The table lists band gap and mean nearest-neighbour distance for 9 single layers, calculated with PBE in GPAW.

| crystal | band gap (eV) | mean nearest-neighbour distance (Å) |
|---|---|---|
| Pd2TeS3 | 1.033 | 2.298 |
| GaCuSeS | 0.000 | 2.353 |
| Ga8Te3SeS4 | 1.155 | 2.485 |
| VRhGeSnSe6 | 0.312 | 2.495 |
| HfMoSe4 | 0.000 | 2.594 |
| Zr2VSe6 | 0.000 | 2.610 |
| GaIn3Te2SeS | 1.315 | 2.614 |
| ZrHf2TeSe5 | 0.163 | 2.704 |
| Cd2TeSe | 0.000 | 2.831 |

Band gap and mean nearest-neighbour distance do not follow each other in any evident way here.